This page gathers density of states near the Fermi level, net spin moment per atom and degree of spin polarisation near the Fermi level for 9 crystals of space group P4/mmm. None of these numbers are measured. They come from PBE calculations run in VASP. The mean atomic mass column is not computed by the method. It is fixed by the formula of each crystal.

```
crystal    DOS within 0.2 eV of the Fermi level (states/eV per atom)  net moment per atom (μB)  mean atomic mass (u)  degree of spin polarisation (%)
Fe2NiRu                                                        1.696                      1.68                    68                             24.1
FeCoNi6                                                        1.299                      1.05                    58                             77.0
TiAlCo6                                                        1.303                      0.79                    54                             82.5
TiTaCo6                                                        1.129                      0.53                    73                             59.4
Lu2VCrO6                                                       0.319                      0.44                    55                             34.1
Sr2NbFeO6                                                      0.275                      0.38                    42                             42.8
CsLiCuF4                                                       0.132                      0.14                    40                             99.1
K2IrMoO6                                                       0.405                      0.07                    46                             10.0
Y2TiNiO6                                                       0.192                      0.05                    38                              5.0
```

On the whole, a larger net spin moment per atom goes with a higher density of states near the Fermi level in this table. Expect some exceptions. The tendency does not hold for Sr2NbFeO6 and K2IrMoO6. The net spin moment per atom of Sr2NbFeO6 is 0.38 μB and that of K2IrMoO6 is 0.07 μB, but the density of states near the Fermi level of Sr2NbFeO6 (0.275 states/eV per atom) is lower than that of K2IrMoO6 (0.405 states/eV per atom). The mean net spin moment per atom is 1.04 μB for the 3 crystals that contain iron and 0.34 μB for all others.